Effective electron mass, minimum direct gap and volume per atom of crystals of three elements

The table lists the effective electron mass, minimum direct gap and volume per atom of 7 crystals of three elements. All values were calculated with PBE in GPAW.

```
crystal   structure  electron mass (mₑ)  minimum direct gap (eV)  volume per atom (Å³)
MgTiO3       I4/mcm                0.81                    2.297                  10.7
ScAl2N3        P3m1                1.07                    3.052                  12.0
Si9SnC2          P3                0.30                    1.175                  17.5
Li6CdCl8      Fm-3m                0.49                    4.197                  19.0
ZrSiO4        P-6m2                0.67                    4.850                  23.7
Cs4KF5         C2/m                0.45                    5.534                  26.9
NaBiSe2       Fd-3m                0.24                    1.524                  27.5
```

There is a broad trend in the table. A larger effective electron mass tends to go with a smaller volume per atom, though not in every case. Compare ZrSiO4 with Si9SnC2. With 0.67 mₑ against 0.30 mₑ, ZrSiO4 has the larger effective electron mass. Its volume per atom, however, is larger, at 23.7 Å³ against 17.5 Å³.